The table below gives the volume per atom and density of 6 crystals that contain osmium, which I calculated with LDA in GPAW. The mean atomic mass column comes from the formula alone, not from the calculations.

| crystal | structure | volume per atom (Å³) | mean atomic mass (u) | density (g/cm³) |
|---|---|---|---|---|
| ZrOs | CsCl type | 16.68 | 140.73 | 14.01 |
| OsRe | Pmma | 13.87 | 188.22 | 22.53 |
| Al2Os | I4/mmm | 13.49 | 81.40 | 10.02 |
| AlOs | CsCl type | 13.13 | 108.61 | 13.74 |
| Al2CoOs | P4/mmm | 12.24 | 75.78 | 10.28 |
| OsO2 | rutile | 10.11 | 74.08 | 12.17 |

ZrOs has the largest volume per atom in the table, at 16.68 Å³, and OsO2 the smallest, at 10.11 Å³. On the whole, the mean atomic mass rises with the volume per atom, though not for every pair. ZrOs goes against this. Its volume per atom is larger than that of OsRe (16.68 Å³ against 13.87 Å³), yet its mean atomic mass is lower (140.73 u against 188.22 u).